**Point defects in crystals that contain platinum and their density of states near the Fermi level and maximum shift of a host atom**

This table holds the density of states near the Fermi level and maximum shift of a host atom of 16 point defects in crystals that contain platinum. The numbers come from PBE calculations run in Quantum ESPRESSO 7.5.

```
crystal      crystal structure                                                                  defect  DOS within 0.4 eV of the Fermi level (states/eV per atom)  max. shift of a host atom (Å)
Pt2Rh                CdI2 type  Pt vacancy, +1.5% biaxial strain in the (0001) plane, cell of 26 atoms                                                        1.6                          0.082
PtTe                      R-3m                                     Te-on-Pt antisite, cell of 28 atoms                                                        0.5                          0.384
CuPt                      R-3m                                            Pt vacancy, cell of 31 atoms                                                        0.6                          0.060
Pd3Pt3Si2Ge              P-62m                                            Si vacancy, cell of 26 atoms                                                        0.4                          0.154
Pt4Ru                   I4/mmm                                     Pt-on-Ru antisite, cell of 25 atoms                                                        1.4                          0.051
PtW                     P4/mmm                                            Pt vacancy, cell of 31 atoms                                                        0.7                          0.069
MnPt                    P4/mmm                                            Mn vacancy, cell of 31 atoms                                                        0.6                          0.049
NaLiPt4                  F-43m                                     Pt-on-Li antisite, cell of 24 atoms                                                        0.6                          0.023
SrPtSi                   P2_13                                            Sr vacancy, cell of 23 atoms                                                        0.4                          0.140
AlCuPt2                   Pmmm     Al vacancy, +1% biaxial strain in the (100) plane, cell of 31 atoms                                                        0.3                          0.107
Zn2Pt             antifluorite                                        N interstitial, cell of 25 atoms                                                        0.3                          1.087
PdPt3Si2                  C222                              Pt vacancy (site 2 of 3), cell of 23 atoms                                                        0.3                          0.085
PtTeSe                    P3m1                                     Pt-on-Te antisite, cell of 27 atoms                                                        0.3                          0.426
Al3CuPt                   P3m1                                       Pt interstitial, cell of 31 atoms                                                        0.2                          2.850
Li4Ga2PdPt                 R3m                                     Ga-on-Pt antisite, cell of 32 atoms                                                        0.3                          0.075
PdPtSi            half-Heusler                                            Pt vacancy, cell of 23 atoms                                                        0.4                          0.058
```

- As a rule, a larger maximum shift of a host atom comes with a lower density of states near the Fermi level. There may be exceptions.
- The trend is not strict. For the Te-on-Pt antisite in PtTe the maximum shift of a host atom is 0.384 Å, for the Ga-on-Pt antisite in Li4Ga2PdPt it is 0.075 Å. So the Te-on-Pt antisite in PtTe has the larger maximum shift of a host atom. But the density of states near the Fermi level of the Te-on-Pt antisite in PtTe (0.5 states/eV per atom) is higher than that of the Ga-on-Pt antisite in Li4Ga2PdPt (0.3 states/eV per atom).
- Likewise, the Pt vacancy in Pt2Rh does not follow the trend when set against the Mn vacancy in MnPt. Its maximum shift of a host atom is larger (0.082 Å versus 0.049 Å). But its density of states near the Fermi level is higher (1.6 states/eV per atom versus 0.6 states/eV per atom).
- The maximum shift of a host atom spans from 0.023 Å for the Pt-on-Li antisite in NaLiPt4 to 2.850 Å for the Pt interstitial in Al3CuPt.